For 10 films that contain selenium we calculated the electron affinity and minimum direct gap with PBE+D3(BJ) in SIESTA 5.4.2. The values are set out in the following table. The geometries used here are those obtained from an earlier relaxation with PBE.

| crystal | crystal structure | film | electron affinity (eV) | minimum direct gap (eV) |
|---|---|---|---|---|
| Cd5Se2S3(11-20) | R3m | 4.3 Å | 3.55 | 2.27 |
| MgZnSe2(10-10) | P6_3mc | 3.6 Å | 3.25 | 2.74 |
| Mg5Se2S3(11-20) | R3m | 4.1 Å | 3.02 | 3.12 |
| InCuSe2(110) | I-42d | 8.3 Å | 4.22 | 0.73 |
| CsBSe3(001) | P2_1/c | 12.2 Å | 2.79 | 1.62 |
| MgHgTeSe(11-20) | R3m | 13.5 Å | 3.94 | 1.21 |
| Zn2SeS(11-20) | P3m1 | 5.9 Å | 3.35 | 2.79 |
| BeCdTeSe(11-20) | P3m1 | 8.3 Å | 3.67 | 2.01 |
| Sb4Te5Se(010) | Cm | 4.2 Å | 3.35 | 1.54 |
| ZnCd2Se3(100) | I-4m2 | 8.5 Å | 4.14 | 1.61 |

A larger electron affinity tends to go with a smaller minimum direct gap, although not in every case. Compare Zn2SeS(11-20) with CsBSe3(001): electron affinity 3.35 eV against 2.79 eV, minimum direct gap 2.79 eV against 1.62 eV. Here the larger electron affinity comes with a larger minimum direct gap, contrary to the tendency. BeCdTeSe(11-20) and Sb4Te5Se(010) should be flagged as well. In spite of the larger electron affinity of BeCdTeSe(11-20) (3.67 eV, compared with 3.35 eV for Sb4Te5Se(010)), the minimum direct gap of BeCdTeSe(11-20) is larger, at 2.01 eV against 1.54 eV.